For 15 crystals that contain molybdenum, the mean nearest-neighbour distance and density come from calculations with PET-OMat-S in UPET. The table collects them. The mean atomic mass is not a result of the calculations. It follows from the formula.

| crystal | structure | mean nearest-neighbour distance (Å) | mean atomic mass (u) | density (g/cm³) |
|---|---|---|---|---|
| WMo | R3 | 2.605 | 139.9 | 14.313 |
| NbWMo | P3m1 | 2.776 | 124.2 | 12.399 |
| ZrW2MoN4 | P3m1 | 2.184 | 76.4 | 11.914 |
| TiVIrMo | F-43m | 2.668 | 96.7 | 10.982 |
| Nb2Fe8WMo | P3m1 | 2.475 | 76.0 | 10.063 |
| InFeCuMo | P4mm | 2.550 | 82.5 | 9.121 |
| NbMo5N6 | C2/m | 2.167 | 54.7 | 8.897 |
| LaVMo2 | P2/m | 2.613 | 95.4 | 7.883 |
| VMoN2 | P-3m1 | 2.101 | 43.7 | 7.729 |
| TiMoN | I-4m2 | 2.036 | 52.6 | 7.069 |
| Ga2MoB2 | Imm2 | 2.040 | 51.4 | 6.749 |
| Mo3Ge5Sn2 | I-4m2 | 2.547 | 88.8 | 6.074 |
| Mg2CrMoN4 | P-6m2 | 2.086 | 31.6 | 5.652 |
| WMoO6 | P4cc | 1.842 | 47.0 | 5.537 |
| WMo2TeO12 | P4 | 1.867 | 43.5 | 5.268 |

- The mean nearest-neighbour distance and the mean atomic mass tend to rise together. A larger mean nearest-neighbour distance usually comes with a higher mean atomic mass.
- An exception to the trend: VMoN2 has a larger mean nearest-neighbour distance than TiMoN (2.101 Å against 2.036 Å), but a lower mean atomic mass (43.7 u against 52.6 u).
- Compare WMo (mean nearest-neighbour distance 2.605 Å, mean atomic mass 139.9 u) with LaVMo2 (mean nearest-neighbour distance 2.613 Å, mean atomic mass 95.4 u). The mean nearest-neighbour distances nearly match, the mean atomic masses do not.